### Formation energy and minimum direct gap of crystals that contain phosphorus

The table lists formation energy and minimum direct gap for 10 crystals that contain phosphorus. All values were calculated with r2SCAN+D3(BJ) in VASP.

| crystal | structure | formation energy (eV/atom) | minimum direct gap (eV) |
|---|---|---|---|
| AlInP2 | P-4m2 | −0.530 | 2.140 |
| Al4Sb3P | P-43m | −0.291 | 1.227 |
| Al4In3As3P4 | R3m | −0.497 | 1.553 |
| CsAg2PS4 | I-42m | −0.620 | 2.228 |
| PH2C8OF3 | P-1 | −0.415 | 1.661 |
| NaSbP2Se6 | C2 | −0.404 | 1.608 |
| RbAg2PS4 | I-42m | −0.647 | 2.076 |
| SnPBr | P3m1 | −0.281 | 1.363 |
| Al3PN2 | Amm2 | −0.387 | 1.099 |
| AlB3PN3 | Pmm2 | −0.672 | 1.911 |

In this table, a larger minimum direct gap tends to go with a lower formation energy. The tendency has exceptions. Compare AlInP2 with AlB3PN3. The minimum direct gap is 2.140 eV for AlInP2 and 1.911 eV for AlB3PN3, so it is larger for AlInP2. The formation energy is −0.530 eV/atom for AlInP2 and −0.672 eV/atom for AlB3PN3, which is higher for AlInP2.

Another exception is SnPBr compared with Al3PN2. SnPBr has the larger minimum direct gap, at 1.363 eV against 1.099 eV. Its formation energy is nonetheless higher, at −0.281 eV/atom against −0.387 eV/atom. The minimum direct gap ranges from 1.099 eV for Al3PN2 to 2.228 eV for CsAg2PS4.